## Crystals of space group P4/mmm that contain antimony: transverse speed of sound, maximum zone-centre phonon frequency without LO shift and elastic constant C11

Here are calculated values for 13 crystals of space group P4/mmm that contain antimony, covering transverse speed of sound, maximum zone-centre phonon frequency without LO shift and elastic constant C11, obtained with PET-OMat-S using UPET.

```
crystal    transverse speed of sound (km/s)  max. phonon at Γ, no LO shift (cm⁻¹)  C11 (GPa)
K2NbSbO6                                4.7                                739.64        346
FeRu6Sb                                 2.9                                222.10        316
GaPb2SbO6                               3.0                                679.70        271
FeNi6Sb                                 2.8                                272.80        258
Ba2TaSbO6                               2.9                                628.77        253
K3Bi2SbO9                               3.5                                600.43        235
FePd6Sb                                 2.2                                202.43        199
FeCo6Sb                                 2.8                                272.47        181
InPd2Sb                                 1.2                                136.16        130
InNi2Sb                                 1.1                                165.62        115
BaPd2Sb2                                1.8                                174.29        107
NaLaSbI                                 1.9                                118.72         65
Li2InSb                                 1.9                                279.26         59
```

On the whole, a higher maximum zone-centre phonon frequency without LO shift goes along with a higher transverse speed of sound in this set. One pair that goes against the trend is Li2InSb and FeRu6Sb. The maximum zone-centre phonon frequency without LO shift is 279.26 cm⁻¹ for Li2InSb and 222.10 cm⁻¹ for FeRu6Sb, while the transverse speed of sound is 1.9 km/s and 2.9 km/s, so the transverse speed of sound of Li2InSb is lower despite its higher maximum zone-centre phonon frequency without LO shift. The 4 crystals that contain oxygen have a mean maximum zone-centre phonon frequency without LO shift of 662.13 cm⁻¹, against 204.87 cm⁻¹ for the rest. Whether all of these crystals can actually be made is not something these calculations can answer, and some have so far existed only on paper.